Table of Poisson's ratio and formation energy for crystals that contain selenium

This entry collects Poisson's ratio and formation energy for 10 crystals that contain selenium. The values come from MACE-MPA-0+D3(BJ) calculations carried out in MACE.

```
crystal,structure,Poisson's ratio,formation energy (eV/atom)
Mo3Te2Se3S,Cm,0.3050,-0.583
Y4Cu4Se3SO4,I4mm,0.3050,-2.073
Bi2Sb2Te4SeS,Cm,0.2985,-0.249
Mo4SeS7,P3m1,0.2754,-0.950
GaInSe2,Pmn2_1,0.2549,-0.545
SnSeS,P3m1,0.2491,-0.470
WMoSe4,P-6m2,0.2443,-0.648
Ga2TeSe,P-6m2,0.2422,-0.450
GaInSeS,R3m,0.2396,-0.574
SrCa2Se3,P-3m1,0.2363,-2.130
```

In this table there is no clear relation between the Poisson's ratio and the formation energy. Among the 3 crystals that contain tellurium, the formation energy averages -0.427 eV/atom. Among the remaining crystals it averages -1.056 eV/atom.